This table gives the density, volume per atom and density of states near the Fermi level of 9 crystals that contain nickel. The values are results of calculations with PBEsol in SIESTA. The mean atomic mass in the table was not computed. It is fixed by the chemical formula.

```
crystal,structure,density (g/cm³),volume per atom (Å³),mean atomic mass (u),DOS within 0.2 eV of the Fermi level (states/eV per atom)
Al3NiAg2,P4/mmm,6.7,14.60,59.2,0.238
Ni2SiGe,Pmc2_1,7.3,12.48,54.5,0.271
NiCu7,Fm-3m,9.4,11.10,62.9,0.316
NiPtGe2,P2_1/m,11.1,14.86,99.8,0.351
Ni3Cu3Sn2,R-3m,9.4,13.27,75.5,0.423
InNi2BiO6,R3,8.3,10.74,53.7,0.485
Ni3Ag3Sn2,Pmm2,10.0,15.26,92.1,0.628
YNi,Pnma,6.4,19.27,73.8,0.747
Ni6Ag2BiSb,Pmm2,9.9,15.07,89.9,0.764
```

The volume per atom spans a range from 10.74 Å³ for InNi2BiO6 to 19.27 Å³ for YNi. The mean atomic mass and the volume per atom tend to rise together. Where the mean atomic mass is higher, the volume per atom is mostly larger too. NiPtGe2 is an exception. Its mean atomic mass is higher than that of YNi (99.8 u against 73.8 u). Yet its volume per atom, 14.86 Å³, is smaller than that of YNi, 19.27 Å³.